Values of mean nearest-neighbour distance and surface energy for films with (11-20) faces

Below are 12 films with (11-20) faces. Their mean nearest-neighbour distance and surface energy come from calculations with PET-MAD-S 1.6, run in UPET 0.3.1.

<table>
<tr><th>crystal</th><th>crystal structure</th><th>film</th><th>mean nearest-neighbour distance (Å)</th><th>surface energy (J/m²)</th></tr>
<tr><td>Hf4CN3(11-20)</td><td>R-3m</td><td>8.0 Å</td><td>2.1822</td><td>3.2</td></tr>
<tr><td>Rh(11-20)</td><td>hcp</td><td>5.5 Å</td><td>2.5976</td><td>2.7</td></tr>
<tr><td>MoSi3C4(11-20)</td><td>P3m1</td><td>6.2 Å</td><td>1.8308</td><td>2.4</td></tr>
<tr><td>AlAgO2(11-20)</td><td>R-3m</td><td>5.8 Å</td><td>1.8654</td><td>1.3</td></tr>
<tr><td>GaAlAs2(11-20)</td><td>R3m</td><td>10.0 Å</td><td>2.4386</td><td>0.8</td></tr>
<tr><td>Al2GaSb3(11-20)</td><td>P3m1</td><td>6.5 Å</td><td>2.6457</td><td>0.6</td></tr>
<tr><td>Zn2Cd2HgS5(11-20)</td><td>R3m</td><td>4.0 Å</td><td>2.3479</td><td>0.3</td></tr>
<tr><td>ZnHgSe2(11-20)</td><td>R3m</td><td>10.4 Å</td><td>2.4802</td><td>0.3</td></tr>
<tr><td>SrCaBr4(11-20)</td><td>R-3m</td><td>10.4 Å</td><td>2.9573</td><td>0.2</td></tr>
<tr><td>Cd2TeSe(11-20)</td><td>P3m1</td><td>4.4 Å</td><td>2.6341</td><td>0.2</td></tr>
<tr><td>In2Bi(11-20)</td><td>P-6m2</td><td>13.6 Å</td><td>3.1663</td><td>0.2</td></tr>
<tr><td>KNaI2(11-20)</td><td>R-3m</td><td>4.7 Å</td><td>3.1172</td><td>0.2</td></tr>
</table>

The surface energy and the mean nearest-neighbour distance tend to move in opposite directions. A crystal with a higher surface energy usually has a smaller mean nearest-neighbour distance. Rh(11-20) and Zn2Cd2HgS5(11-20) go against this tendency. Rh(11-20) has the higher surface energy of the two (2.7 J/m² and 0.3 J/m²), but its mean nearest-neighbour distance of 2.5976 Å is larger than that of Zn2Cd2HgS5(11-20), which is 2.3479 Å. Likewise, compare Hf4CN3(11-20) with MoSi3C4(11-20). The surface energy is higher for Hf4CN3(11-20), at 3.2 J/m² rather than 2.4 J/m². The mean nearest-neighbour distance does not follow this order. It is larger for Hf4CN3(11-20), 2.1822 Å against 1.8308 Å.